**A table of ionisation energy and mean nearest-neighbour distance for single layers**

Here we look at 14 single layers. For each of them the table gives the ionisation energy and mean nearest-neighbour distance, calculated with r2SCAN in GPAW 26.7.0.

```
crystal   ionisation energy (eV)  mean nearest-neighbour distance (Å)
Pb4Se3S                      4.6                               2.7542
Pb4SeS3                      4.6                               2.6881
BP                           5.3                               1.8509
GeBi2Te4                     5.4                               3.0179
Ga3TeSe2                     5.7                               2.4716
VReS4                        5.8                               2.3487
VClO                         5.8                               2.1061
GeP                          5.9                               2.3444
SnSeS                        6.5                               2.6302
GaSBr                        6.7                               2.4530
TiSeS                        6.7                               2.4652
TiSnS4                       6.7                               2.4766
MnCl2                        6.8                               2.5446
BiBr3                        7.5                               2.8851
```

The mean nearest-neighbour distance of GeBi2Te4, 3.0179 Å, is the largest in the table, while that of BP, 1.8509 Å, is the smallest. No clear connection between the ionisation energy and the mean nearest-neighbour distance can be seen among the crystals listed. The ionisation energy is almost the same for BP and GeBi2Te4, at 5.3 eV and 5.4 eV. Their mean nearest-neighbour distances, 1.8509 Å and 3.0179 Å, differ clearly.